Crystals that contain gallium: band gaps

Below are the calculated band gaps of 14 crystals that contain gallium. The calculations used revPBE as implemented in FLEUR. All crystals were first relaxed with PBE, and the calculations were then performed on the relaxed structures. The mean atomic mass is not a result of the calculations, but follows directly from the chemical formula.

\begin{tabular}{lrrr}
\hline
crystal & structure & mean atomic mass (u) & band gap (eV) \\
\hline
Ga2AsP & R3m & 61.34 & 0.82 \\
GaInP2 & Pmc2\_1 & 61.62 & 0.93 \\
GaAlP2 & Pmn2\_1 & 39.66 & 1.72 \\
GaBSbAs & Pmm2 & 69.30 & 0.00 \\
GaAlSb2 & Pmn2\_1 & 85.06 & 0.53 \\
GaInSbAs & Pmm2 & 95.31 & 0.00 \\
VGaC2 & P6\_3mc & 36.17 & 0.45 \\
NbGaC2 & P6\_3mc & 46.66 & 0.36 \\
TaGaC2 & P6\_3mc & 68.67 & 0.62 \\
GaAlN2 & R3m & 31.18 & 2.56 \\
HfGaAu & P-6m2 & 148.39 & 0.00 \\
GaP & zinc blende & 50.35 & 1.66 \\
GaSb & zinc blende & 95.74 & 0.00 \\
Ga2Ag & R-3m & 82.44 & 0.00 \\
\hline
\end{tabular}

In most pairs of crystals, the one with the larger band gap has the lower mean atomic mass. The tendency does not hold for GaInP2 and VGaC2. Although the band gap of GaInP2 is larger (0.93 eV compared with 0.45 eV), its mean atomic mass of 61.62 u is higher than the 36.17 u of VGaC2. The comparison of TaGaC2 with NbGaC2 also runs against the tendency. The band gap of TaGaC2 is larger (0.62 eV versus 0.36 eV), but its mean atomic mass is higher (68.67 u versus 46.66 u).